**Calculated elastic constant C11 and Poisson's ratio for crystals that contain tin**

Below are 9 crystals that contain tin. For each, elastic constant C11 and Poisson's ratio were computed with PET-OMat-S in UPET 0.3.1.

| crystal | C11 (GPa) | Poisson's ratio |
|---|---|---|
| Zr5SnN8 (F-43m) | 264.9 | 0.3101 |
| Ni2Sn (P6_3/mmc) | 235.9 | 0.3795 |
| AuPd5Sn6 (P-3m1) | 104.0 | 0.3975 |
| CuAgSn (I4/mmm) | 101.7 | 0.3716 |
| TaSi5SnC5 (P3) | 285.1 | 0.2560 |
| Si5Sn2 (R3m) | 123.1 | 0.2393 |
| Mn2ReSn (Heusler) | 252.1 | 0.4161 |
| CoAgAu4Sn6 (P3m1) | 86.4 | 0.3682 |
| BaCuSn3 (I4mm) | 61.3 | 0.3420 |

Across these rows, Poisson's ratio and elastic constant C11 vary without a clear pattern. The Poisson's ratio of Mn2ReSn is the highest here, at 0.4161. That of Si5Sn2 is the lowest, at 0.2393.